**Work function and density of states near the Fermi level of films that contain lithium**

Listed here are 14 films that contain lithium with their work function and density of states near the Fermi level, all calculated at the r2SCAN level using VASP. The geometries used here come from an earlier relaxation with PBEsol.

| crystal | crystal structure | film | work function (eV) | DOS within 0.2 eV of the Fermi level (states/eV per atom) |
|---|---|---|---|---|
| Li4RhH4(001) | I4/m | 4.0 Å | 3.01 | 0.23 |
| LiZr(100) | P4/nmm | 6.0 Å | 3.06 | 1.07 |
| LiMnAs(100) | P4/nmm | 5.7 Å | 3.36 | 0.53 |
| LiVO2(11-20) | R-3m | 5.5 Å | 3.37 | 0.09 |
| Li2Mn(0001) | – | 15 Å, Mn at the surface | 3.64 | 0.57 |
| LiBi(110) | P4/mmm | 9.4 Å | 3.72 | 0.49 |
| Li2InAg(110) | F-43m | 9.2 Å | 3.94 | 0.27 |
| Li2Mg(0001) | – | 15 Å, Mg at the surface | 3.98 | 0.49 |
| LiAuSn2(10-10) | P-3m1 | 11.3 Å | 4.03 | 0.38 |
| LiSn2As2(11-20) | R-3m | 6.0 Å | 4.23 | 0.22 |
| Li2Ag4Pd21(10-11) | – | 11 Å, Li at the surface | 4.31 | 1.24 |
| LiAl2Rh(110) | Heusler | 12.7 Å | 4.31 | 0.37 |
| LiZn2HgP2(110) | – | 8 Å, Hg at the surface | 5.01 | 0.34 |
| LiC6(10-10) | P6/mmm | 14.9 Å | 5.69 | 0.24 |

The values give no clear sign that density of states near the Fermi level and work function are connected in this set. Li2Ag4Pd21(10-11) has the highest density of states near the Fermi level in the table (1.24 states/eV per atom), and LiVO2(11-20) the lowest density of states near the Fermi level (0.09 states/eV per atom).